Crystals of space group C2: band gap and formation energy

Calculated band gap and formation energy for 12 crystals of space group C2. Method: r2SCAN. Code: GPAW. Mean atomic mass is not a calculated result. It follows from the formula.

| crystal | band gap (eV) | mean atomic mass (u) | formation energy (eV/atom) |
|---|---|---|---|
| SiC3 | 2.27 | 16 | 0.9533 |
| SiC | 0.00 | 20 | 0.4754 |
| Ti2Si3Ge | 0.00 | 42 | -0.4733 |
| AlGa3Cd2S8 | 2.87 | 51 | -0.9407 |
| Zr2Si3Ge | 0.00 | 57 | -0.5273 |
| TaNb3N4 | 0.59 | 64 | -1.3086 |
| Sn2SeS3 | 2.13 | 69 | -0.4305 |
| Hf3Ti3Mo2N4 | 0.00 | 77 | -1.1149 |
| Hf2Si3Ge | 0.00 | 86 | -0.4575 |
| RuMo | 0.00 | 99 | 0.0861 |
| Cd2TeSe | 0.95 | 108 | -0.6482 |
| Ta4RuOs3 | 0.00 | 174 | -0.2267 |

In this table, mean atomic mass does not track formation energy in any visible way. Split the table. The 5 crystals that contain silicon have a mean formation energy of -0.0059 eV/atom. The remaining ones have -0.6548 eV/atom.